The following table gives calculated band gaps for 10 crystals of space group R-3m. The calculations used SCAN as implemented in VASP. The crystal structures were relaxed beforehand with PBEsol. The column for mean atomic mass reflects only the formula of each crystal, not any calculated property.

| crystal | band gap (eV) | mean atomic mass (u) |
|---|---|---|
| Mn3CuO4 | 0.0 | 36.54 |
| Si5GeN8 | 3.0 | 23.22 |
| Na4LiF5 | 7.2 | 19.39 |
| Ni3Pd | 0.0 | 70.62 |
| Ta2NbW2C5 | 0.0 | 88.25 |
| K4BeAs2 | 1.3 | 45.04 |
| YGaN2 | 2.0 | 46.66 |
| K4BeSb2 | 1.5 | 58.42 |
| K4BeP2 | 1.6 | 32.48 |
| Sc3In2N5 | 1.6 | 43.45 |

On the whole, the band gap falls as the mean atomic mass rises, though the trend admits exceptions. YGaN2 has a higher mean atomic mass than Mn3CuO4 (46.66 u against 36.54 u), yet its band gap is larger, at 2.0 eV against 0.0 eV. Replacing one element by the heavier members of its group does not change the band gap in a single direction: K4BeP2 1.6 eV, K4BeAs2 1.3 eV, K4BeSb2 1.5 eV.